## A survey of crystals of space group Imm2: computed mean nearest-neighbour distance and band gap

The table below collects the mean nearest-neighbour distance and band gap of 7 crystals of space group Imm2, all of which were calculated at the PBE+D3(BJ) level with GPAW.

| crystal | mean nearest-neighbour distance (Å) | band gap (eV) |
|---|---|---|
| Si2N2O | 1.6819 | 5.0 |
| Ge2N2O | 1.8157 | 2.6 |
| AlB3P4 | 1.9136 | 0.6 |
| Al2BAs2P | 2.1835 | 0.5 |
| Ga3AsP2 | 2.3893 | 1.2 |
| Al2GaAs2P | 2.3963 | 1.5 |
| Ga3Sb2As | 2.5349 | 0.0 |

At one end of the range of mean nearest-neighbour distances stands Ga3Sb2As with 2.5349 Å, at the other Si2N2O with 1.6819 Å. In most of these crystals a larger band gap is matched by a smaller mean nearest-neighbour distance, although this holds as a tendency rather than a rule. One pair that goes against it is Al2GaAs2P and AlB3P4. Although Al2GaAs2P has the larger band gap, 1.5 eV compared with 0.6 eV, its mean nearest-neighbour distance of 2.3963 Å is larger than the 1.9136 Å of AlB3P4. Calculations with PBE+D3(BJ) usually underestimate band gaps relative to measurement.